## Crystals that contain tantalum: transverse speed of sound, shear modulus and Poisson's ratio

MACE-MPA-0 calculations in MACE supplied the transverse speed of sound, shear modulus and Poisson's ratio of the 8 crystals that contain tantalum in the following table. The column of mean atomic mass derives from the formula alone, not from the calculations.

| crystal | mean atomic mass (u) | transverse speed of sound (km/s) | shear modulus (GPa) | Poisson's ratio |
|---|---|---|---|---|
| ZrTa8Nb (P-1) | 163.17 | 1.3 | 24.12 | 0.43 |
| TaHg3 (Cu3Au type) | 195.68 | 1.5 | 38.38 | 0.35 |
| YTaW4 (F-43m) | 167.54 | 2.2 | 71.49 | 0.35 |
| TaNbO4 (Pmn2_1) | 56.31 | 3.0 | 68.51 | 0.36 |
| Sr3TaNb2O9 (P-3m1) | 51.57 | 3.4 | 75.31 | 0.31 |
| TaVBe2Ga2 (P-6m2) | 64.89 | 3.5 | 101.57 | 0.24 |
| TaAlO4 (C2/m) | 45.32 | 3.5 | 76.69 | 0.31 |
| CsLiTa2O6 (Fm-3m) | 59.77 | 3.8 | 109.67 | 0.24 |

For the 3 crystals that contain niobium, the mean Poisson's ratio comes to 0.37. The remaining crystals average 0.30. On the whole, the shear modulus is lower where the Poisson's ratio is higher. The tendency fails for TaNbO4 relative to TaHg3: the Poisson's ratio is higher for TaNbO4 (0.36, as against 0.35), whereas the shear modulus is higher (68.51 GPa, as against 38.38 GPa).